For 6 crystals that contain nickel, degree of spin polarisation near the Fermi level and net spin moment per atom as calculated with WC using Quantum ESPRESSO. Crystal structures relaxed with PBE before these calculations. Mean atomic mass follows from the formula, not from the calculations.

```
crystal	structure	mean atomic mass (u)	degree of spin polarisation (%)	net moment per atom (μB)
Mn2ZnAl4Ni	Pmmm	43	2	0.6
FeNi3Si2	P-3m1	48	8	0.2
Mn2Ni2N	Cmmm	48	23	1.3
MnFeNi6	P4/mmm	58	40	1.3
Ni4N	Pm-3m	50	48	0.3
Fe3Co2Ni	P4/mmm	57	71	2.1
```

Where mean atomic mass is higher, degree of spin polarisation near the Fermi level is mostly higher as well. For MnFeNi6 the mean atomic mass is higher than for Ni4N (58 u, 50 u), but the degree of spin polarisation near the Fermi level is lower (40 %, 48 %).